# Data for crystals that contain sulfur: minimum direct gap, effective hole mass and mean nearest-neighbour distance

This table holds calculated minimum direct gap, effective hole mass and mean nearest-neighbour distance for 13 crystals that contain sulfur. I ran the calculations in the unnamed plane-wave code at the HSE06 level.

| crystal | minimum direct gap (eV) | hole mass (mₑ) | mean nearest-neighbour distance (Å) |
|---|---|---|---|
| ScInS2 (P6_3/mmc) | 2.204 | 0.291 | 2.73 |
| K2GaInS4 (I-4) | 3.316 | 0.855 | 2.53 |
| MgHgS2 (P3m1) | 1.726 | 0.409 | 2.49 |
| ZnAu2SnSe3S (Cm) | 0.500 | 0.168 | 2.45 |
| Zn2HgS3 (I2_12_12_1) | 1.640 | 0.393 | 2.42 |
| ZnS (zinc blende) | 3.297 | 0.396 | 2.35 |
| ZnS (wurtzite) | 3.349 | 0.441 | 2.35 |
| NaCdAgSiS4 (I-4) | 2.932 | 1.224 | 2.32 |
| ZnGa2CdCu2S6 (P1) | 1.643 | 0.513 | 2.30 |
| AlGaCu2SeS3 (P1) | 2.380 | 0.550 | 2.30 |
| MgCu2SiSe2S2 (Fmm2) | 2.402 | 0.559 | 2.27 |
| SiS2 (I-42d) | 4.413 | 1.144 | 2.14 |
| W2SO5 (P4mm) | 1.830 | 1.597 | 1.86 |

Of the crystals listed, W2SO5 has the largest effective hole mass (1.597 mₑ) and ZnAu2SnSe3S the smallest effective hole mass (0.168 mₑ). I find that a larger mean nearest-neighbour distance usually goes with a smaller effective hole mass here. I note K2GaInS4 and ZnS (zinc blende) as one departure from the rule. The mean nearest-neighbour distance of K2GaInS4 (2.53 Å) is larger than that of ZnS (zinc blende) (2.35 Å), and still its effective hole mass, 0.855 mₑ, is larger than 0.396 mₑ. NaCdAgSiS4 and MgCu2SiSe2S2 also go against the tendency: NaCdAgSiS4 has the larger mean nearest-neighbour distance (2.32 Å against 2.27 Å), yet its effective hole mass is larger than that of MgCu2SiSe2S2 (1.224 mₑ against 0.559 mₑ). The crystals NaCdAgSiS4 and ZnGa2CdCu2S6 have nearly the same mean nearest-neighbour distance (2.32 Å and 2.30 Å), but their effective hole mass differs clearly: 1.224 mₑ against 0.513 mₑ.